**Density, maximum zone-centre phonon frequency without LO shift, volume per atom and minimum optical phonon frequency, computed for crystals of space group P4/nmm**

Here are 13 crystals of space group P4/nmm, and for each one we've got the density, maximum zone-centre phonon frequency without LO shift, volume per atom and minimum optical phonon frequency, computed with PBE+D3(BJ) using GPAW.

| crystal | density (g/cm³) | max. phonon at Γ, no LO shift (cm⁻¹) | volume per atom (Å³) | min. optical phonon at Γ (cm⁻¹) |
|---|---|---|---|---|
| FeS | 4.686 | 419 | 15.58 | 255.3 |
| CuSe | 6.544 | 241 | 18.08 | 110.1 |
| HfSiSe | 8.938 | 342 | 17.68 | 97.1 |
| ZrGeTe | 7.688 | 245 | 20.98 | 96.3 |
| CuBr | 5.628 | 173 | 21.16 | 63.6 |
| CuCl | 4.492 | 249 | 18.30 | 45.4 |
| SnPbO2 | 7.879 | 484 | 18.86 | 38.9 |
| AgI | 6.463 | 124 | 30.16 | 36.5 |
| CuI | 6.218 | 159 | 25.43 | 26.8 |
| LiSbSe2 | 5.173 | 254 | 23.00 | 10.0 |
| BaBiS2F | 5.814 | 363 | 24.53 | −100.0 |
| ZnO | 5.024 | 563 | 13.45 | −199.6 |
| CdO | 7.700 | 448 | 13.85 | −226.9 |

Crystals with a higher maximum zone-centre phonon frequency without LO shift mostly have a smaller volume per atom. BaBiS2F and CuSe don't follow the trend. The maximum zone-centre phonon frequency without LO shift of BaBiS2F is 363 cm⁻¹, that of CuSe 241 cm⁻¹, yet BaBiS2F has the larger volume per atom: 24.53 Å³ against 18.08 Å³. Look for minus signs in the phonon column. A negative value here stands for an imaginary frequency, and that tells us the structure is not stable as it is.